Overview of crystals of space group Pmn2_1 with calculated minimum optical phonon frequency, maximum zone-centre phonon frequency without LO shift and density

This table gives calculated values, not measured ones: the minimum optical phonon frequency, maximum zone-centre phonon frequency without LO shift and density of 17 crystals of space group Pmn2_1, obtained with PET-OMat-S in UPET.

| crystal | min. optical phonon at Γ (cm⁻¹) | max. phonon at Γ, no LO shift (cm⁻¹) | density (g/cm³) |
|---|---|---|---|
| CoPdB2 | 131.97 | 683.6 | 8.46 |
| NiRuSi2 | 123.48 | 468.9 | 6.91 |
| TiAl2Co | 121.58 | 393.9 | 4.74 |
| Y2Ru2SiGe | 105.26 | 330.4 | 7.21 |
| MnFeNi2P2 | 102.46 | 420.2 | 7.20 |
| ZrTiPt2Si2 | 79.69 | 404.1 | 10.27 |
| Al2NiPt | 76.01 | 341.9 | 9.13 |
| HfPtSi2 | 73.10 | 346.4 | 11.38 |
| ZrTaSiGe | 58.74 | 391.5 | 8.69 |
| ScAlAsP | 52.38 | 391.8 | 3.20 |
| AlSbAsP | 47.82 | 436.8 | 4.07 |
| HgGeB2C | 45.81 | 989.8 | 6.83 |
| AlSbAs2 | 38.05 | 367.2 | 4.18 |
| LiGaSeS | 34.68 | 379.4 | 3.49 |
| NdCoB2 | 33.69 | 1030.7 | 7.18 |
| Mn2CoAuP2 | 13.91 | 414.0 | 8.86 |
| ZnGa4Au | -25.71 | 185.9 | 8.14 |

The density ranges from 3.20 g/cm³ for ScAlAsP to 11.38 g/cm³ for HfPtSi2. In this table, the maximum zone-centre phonon frequency without LO shift and the density show no clear relation. For the 3 crystals that contain arsenic, the mean density comes to 3.82 g/cm³. The remaining crystals average 7.75 g/cm³. The maximum zone-centre phonon frequency without LO shift hardly separates TiAl2Co (393.9 cm⁻¹) from ZrTaSiGe (391.5 cm⁻¹), while the density does: 4.74 g/cm³ against 8.69 g/cm³.

In this table, a negative frequency denotes an imaginary mode. Such a mode shows that the crystal does not remain stable in the given structure.